Calculated band gap, birefringence and refractive index, crystals that contain zinc

Here we collect band gap, birefringence and refractive index of 8 crystals that contain zinc, each value calculated with PBEsol using VASP 6.6.1.

```json
[
  {"crystal": "TiZnO3 (R3c)", "band gap (eV)": 2.84, "birefringence, extraordinary less ordinary index": -0.142, "long-wavelength refractive index": 2.5},
  {"crystal": "HfZn2SiO6 (R3)", "band gap (eV)": 3.43, "birefringence, extraordinary less ordinary index": -0.033, "long-wavelength refractive index": 2.1},
  {"crystal": "Mg6ZnO7 (R-3m)", "band gap (eV)": 3.47, "birefringence, extraordinary less ordinary index": -0.013, "long-wavelength refractive index": 1.8},
  {"crystal": "CsZnF3 (cubic perovskite)", "band gap (eV)": 3.66, "birefringence, extraordinary less ordinary index": 0.000, "long-wavelength refractive index": 1.7},
  {"crystal": "ZnAl4CdO8 (F-43m)", "band gap (eV)": 3.20, "birefringence, extraordinary less ordinary index": 0.000, "long-wavelength refractive index": 1.9},
  {"crystal": "Zn2SeS (I-42d)", "band gap (eV)": 1.62, "birefringence, extraordinary less ordinary index": 0.004, "long-wavelength refractive index": 2.6},
  {"crystal": "ZnAlGaSe4 (I-4)", "band gap (eV)": 1.89, "birefringence, extraordinary less ordinary index": 0.026, "long-wavelength refractive index": 2.7},
  {"crystal": "HfZnGa2N4 (I-42m)", "band gap (eV)": 2.19, "birefringence, extraordinary less ordinary index": 0.057, "long-wavelength refractive index": 2.5}
]
```

The refractive index spans from 1.7 for CsZnF3 to 2.7 for ZnAlGaSe4. The table shows the band gap mostly running against the refractive index: higher refractive index, smaller band gap. Compare HfZn2SiO6 with ZnAl4CdO8: the refractive index of HfZn2SiO6 is higher (2.1 against 1.9), and still its band gap is larger, at 3.43 eV against 3.20 eV.